The following table holds calculated maximum zone-centre phonon frequency without LO shift and bulk modulus for 6 crystals that contain ruthenium. The calculations used LDA and were run in SIESTA 5.4.2.

```
crystal   structure  max. phonon at Γ, no LO shift (cm⁻¹)  bulk modulus (GPa)
Nb3RuO8        Immm                                   775               269.0
RuP2           Pnnm                                   518               208.3
RuSi          P2_13                                   453               236.3
Al6Ni2Ru      P-3m1                                   328               124.6
AlRu      CsCl type                                   321               227.5
NiRu         P4/mmm                                   249               313.9
```

Between maximum zone-centre phonon frequency without LO shift and bulk modulus, the values in the table reveal no clear connection. No crystal here exceeds NiRu in bulk modulus, and none falls below Al6Ni2Ru.